**Films with (010) faces and their surface energy and density of states near the Fermi level**

The table that follows gathers 13 films with (010) faces together with their surface energy and density of states near the Fermi level. The values are not measured but calculated, with PBEsol as implemented in Quantum ESPRESSO.

| crystal | crystal structure | film | surface energy (J/m²) | DOS within 0.2 eV of the Fermi level (states/eV per atom) |
|---|---|---|---|---|
| NbMo(010) | Cmmm | 4.5 Å | 2.7 | 1.3 |
| ScVSiGe(010) | Pmc2_1 | 5.1 Å | 2.0 | 1.2 |
| Zr2HfTiN2(010) | Amm2 | 7.6 Å | 2.4 | 0.9 |
| FeCo(010) | Cmmm | 8.0 Å | 2.6 | 0.9 |
| TiCoSi4(010) | Amm2 | 3.5 Å | 1.6 | 0.8 |
| TiSi(010) | Cmmm | 12.4 Å | 1.4 | 0.7 |
| CuSe2(010) | Pnnm | 12.2 Å | 0.3 | 0.5 |
| W2MoSi5Ge(010) | Cm | 9.1 Å | 2.4 | 0.5 |
| IrGe(010) | Pnma | 7.1 Å | 1.8 | 0.5 |
| ZrNiSi2(010) | Pmn2_1 | 11.3 Å | 2.3 | 0.5 |
| Zr4CrN5(010) | Immm | 4.5 Å | 1.4 | 0.4 |
| TiO(010) | C2/m | 8.3 Å | 1.4 | 0.4 |
| MgSi(010) | P-1 | 17.3 Å | 0.8 | 0.3 |

- Looking down the table, I see that the crystals with a higher surface energy mostly show a higher density of states near the Fermi level too.
- A counterexample: W2MoSi5Ge(010) (surface energy 2.4 J/m², density of states near the Fermi level 0.5 states/eV per atom) and TiCoSi4(010) (surface energy 1.6 J/m², density of states near the Fermi level 0.8 states/eV per atom). The surface energy of W2MoSi5Ge(010) is higher, yet its density of states near the Fermi level is lower.
- A further exception concerns Zr4CrN5(010) and CuSe2(010): Zr4CrN5(010) has the higher surface energy (1.4 J/m² against 0.3 J/m²), yet its density of states near the Fermi level of 0.4 states/eV per atom is lower than the 0.5 states/eV per atom of CuSe2(010).
- The highest density of states near the Fermi level in the table belongs to NbMo(010) and the lowest to MgSi(010).